For this entry we calculated the minimum direct gap, density and lattice parameter a of 6 crystals of space group P3m1 that contain antimony, using SCAN as implemented in VASP 6.6.1. Unlike the other columns, the mean atomic mass is simply worked out from the formula.

```
crystal    minimum direct gap (eV)  density (g/cm³)  a (Å)  mean atomic mass (u)
Pb2SbI                       0.540              6.9  4.572                   166
YbMg2BiSb                    1.154              6.5  4.670                   110
GaInSbP                      0.162              5.2  4.222                    84
InAlSb2                      0.550              5.0  4.471                    96
Ba2SbI                       1.768              4.1  5.157                   131
Ca2SbI                       2.244              3.5  4.716                    82
```

Of all the entries, Ba2SbI has the largest lattice parameter a, at 5.157 Å, and GaInSbP has the smallest, at 4.222 Å. There is a rough trend in the table: a larger lattice parameter a mostly comes with a larger minimum direct gap.

An exception to watch for is Pb2SbI. Its lattice parameter a of 4.572 Å is above the 4.471 Å of InAlSb2, and still its minimum direct gap (0.540 eV) is smaller than that of InAlSb2 (0.550 eV). The 3 crystals that contain iodine have a mean lattice parameter a of 4.815 Å. The others average 4.454 Å.